We ran r2SCAN+D4 calculations in the unnamed code on 8 crystals of two elements, and the table shows the resulting band gaps. The mean atomic mass is not a result of the calculations but follows directly from the chemical formula.

| crystal | structure | mean atomic mass (u) | band gap (eV) |
|---|---|---|---|
| SnTe | zinc blende | 123.2 | 0.13 |
| WSe2 | R3m | 113.9 | 1.21 |
| CoSb3 | skutterudite | 106.1 | 0.47 |
| InP | zinc blende | 72.9 | 1.09 |
| TaF5 | C2/m | 46.0 | 6.35 |
| SnF4 | I4/mmm | 38.9 | 4.22 |
| SiO2 | P4_12_12 | 20.0 | 6.43 |
| AlH3 | Fd-3m | 7.5 | 3.88 |

There is a general tendency for the mean atomic mass to be lower in crystals whose band gap is larger, with some exceptions. One exception to this is TaF5, which has a larger band gap than AlH3 (6.35 eV against 3.88 eV), yet its mean atomic mass of 46.0 u is higher than the 7.5 u of AlH3. The largest band gap in the table belongs to SiO2 (6.43 eV), and the smallest to SnTe (0.13 eV).